The table below collects the surface energy and mean nearest-neighbour distance for 12 films with (001) faces that contain copper, computed with MEAM in LAMMPS 22 Jul 2025.

```
crystal,crystal structure,film,surface energy (J/m²),mean nearest-neighbour distance (Å)
Ni2Cu3(001),C2/m,8.0 Å,1.83,2.452
NiCu(001),C2/m,15.4 Å,1.74,2.488
Co3Cu2(001),Immm,12.6 Å,1.54,2.464
CoCu3(001),Cmcm,5.3 Å,1.50,2.498
NiCu6(001),C2/m,15.0 Å,1.44,2.510
NiCu4(001),C2/m,16.3 Å,1.41,2.508
CoCu2(001),I4/mmm,5.6 Å,1.40,2.491
NiCu2(001),I4/mmm,15.8 Å,1.39,2.512
Cu4Pt(001),Immm,13.2 Å,1.37,2.527
Cu(001),fcc,10.7 Å,1.37,2.526
CoCu5(001),P2/m,18.5 Å,1.19,2.527
Cu2Pt(001),I4/mmm,14.7 Å,1.18,2.575
```

If we look down the mean nearest-neighbour distance column, Cu2Pt(001) has the largest mean nearest-neighbour distance, 2.575 Å, while Ni2Cu3(001) has the smallest mean nearest-neighbour distance, 2.452 Å. Most of the time, the crystal with the higher surface energy is the one with the smaller mean nearest-neighbour distance. Take NiCu6(001) and CoCu2(001), though. The surface energy of NiCu6(001) is higher, 1.44 J/m² to 1.40 J/m², but its mean nearest-neighbour distance, at 2.510 Å, is larger than the 2.491 Å of CoCu2(001).